**Computed birefringence and refractive index for crystals that contain nitrogen**

Using PBE in VASP, we calculated the birefringence and refractive index of 10 crystals that contain nitrogen, and the results are collected in the table below. Each structure had first been relaxed with PBEsol, a separate method from that used for the calculations themselves. The mean atomic mass needs no calculation of this kind, as it follows from the formula alone.

```
crystal   structure  birefringence, extraordinary less ordinary index  long-wavelength refractive index  mean atomic mass (u)
MgGeN2         R-3m                                           -0.1968                               2.5                    31
Li2SnN2       P-3m1                                           -0.3001                               2.5                    32
Sc2InN3       P-3m1                                           -0.0652                               3.1                    41
AlBN2         P-4m2                                            0.0064                               2.2                    16
Hf3Si3N8        P-6                                            0.0680                               2.3                    52
BN         wurtzite                                            0.0372                               2.1                    12
AlBN2          P3m1                                            0.0011                               2.2                    16
MgSiN2         R-3m                                           -0.0734                               2.3                    20
AlN        wurtzite                                            0.0539                               2.1                    20
MgSiN2        I-42d                                            0.0756                               2.1                    20
```

Of all the crystals here, MgSiN2 (I-42d) has the highest birefringence, at 0.0756, and Li2SnN2 the lowest birefringence, at -0.3001. Where the refractive index is higher, the birefringence is usually lower. One pair that breaks the pattern is Hf3Si3N8 and AlBN2 (P-4m2). Although Hf3Si3N8 has a higher refractive index (2.3, compared with 2.2 for AlBN2 (P-4m2)), its birefringence is higher (0.0680, compared with 0.0064).